Calculated values of band gaps for 15 crystals of three elements follow. Method: r2SCAN. Program: GPAW 26.7.0. Before these calculations, each structure was relaxed with PBEsol. The mean atomic mass requires no calculation beyond the formula.

| crystal | mean atomic mass (u) | band gap (eV) |
|---|---|---|
| InAgAu (half-Heusler) | 139.89 | 0.0 |
| Mg2AsCl (R3m) | 39.75 | 0.4 |
| ScAgSn (P-62m) | 90.51 | 0.0 |
| AlBN2 (P-4m2) | 16.45 | 3.6 |
| BaTiO3 (P4mm) | 46.64 | 2.3 |
| Cs2MnF6 (Fm-3m) | 48.31 | 3.7 |
| SiGeO4 (I4_1md) | 27.45 | 3.8 |
| Al2InP3 (Imm2) | 43.62 | 1.9 |
| LaPd2Ge2 (I4/mmm) | 99.40 | 0.0 |
| Mg4AsI5 (P-62m) | 80.66 | 1.7 |
| Sc3Au2Pt (P-3m1) | 120.65 | 0.0 |
| Cu3SbTe4 (Pmm2) | 102.85 | 0.0 |
| Ga2InN3 (P-3m1) | 49.38 | 1.0 |
| YSc3S4 (Pm-3m) | 44.00 | 0.0 |
| Cs2PdI6 (I4/mmm) | 125.96 | 0.4 |

In most cases, the band gap is smaller where the mean atomic mass is higher. Compare Cs2MnF6 and Mg2AsCl: mean atomic mass 48.31 u against 39.75 u, band gap 3.7 eV against 0.4 eV. Despite the higher mean atomic mass, Cs2MnF6 has the larger band gap. Likewise, Mg4AsI5 has a higher mean atomic mass than YSc3S4 (80.66 u, 44.00 u), and still its band gap of 1.7 eV is larger than the 0.0 eV found for YSc3S4. Al2InP3 and YSc3S4 have nearly the same mean atomic mass (43.62 u and 44.00 u) but clearly different band gap (1.9 eV and 0.0 eV). Mean band gap: 0.0 eV for the 3 crystals that contain scandium, 1.6 eV for the rest.